The table lists maximum zone-centre phonon frequency without LO shift, minimum optical phonon frequency and volume per atom for 13 crystals of space group P6/mmm. I calculated every value with LDA, running CP2K.

| crystal | max. phonon at Γ, no LO shift (cm⁻¹) | min. optical phonon at Γ (cm⁻¹) | volume per atom (Å³) |
|---|---|---|---|
| RbC8 | 1416.7 | 59.52 | 12.999 |
| VB2 | 953.6 | 495.52 | 7.474 |
| MoB2 | 856.6 | 295.40 | 8.464 |
| KBi4IO6 | 658.3 | -81.82 | 24.084 |
| YB2 | 630.3 | 358.73 | 11.540 |
| KAl9Co2 | 464.0 | 82.00 | 16.776 |
| YSi2 | 428.5 | 124.56 | 18.058 |
| KZn9Co2 | 346.4 | -45.39 | 16.215 |
| YGa2 | 284.9 | -26.73 | 19.524 |
| LaGa2 | 251.2 | 48.34 | 22.553 |
| LaGe2 | 190.9 | 12.80 | 22.857 |
| SnSb | 130.9 | 25.94 | 26.897 |
| LaHg2 | 123.1 | 49.14 | 24.673 |

Crystals with a higher maximum zone-centre phonon frequency without LO shift mostly have a smaller volume per atom, though not in every case. KBi4IO6 and KZn9Co2 go the other way. The maximum zone-centre phonon frequency without LO shift is 658.3 cm⁻¹ for KBi4IO6 and 346.4 cm⁻¹ for KZn9Co2, so higher for KBi4IO6, but the volume per atom of KBi4IO6 is larger, 24.084 Å³ against 16.215 Å³. Likewise, RbC8 has a higher maximum zone-centre phonon frequency without LO shift than MoB2, 1416.7 cm⁻¹ against 856.6 cm⁻¹, but a larger volume per atom, 12.999 Å³ against 8.464 Å³. Looking at volume per atom, SnSb comes out highest at 26.897 Å³ and VB2 lowest at 7.474 Å³. A mean volume per atom of 9.159 Å³ holds for the 3 crystals that contain boron, compared with 20.464 Å³ for the others. About the phonon table: frequencies shown with a minus sign are imaginary, so the structure they belong to is not stable as given.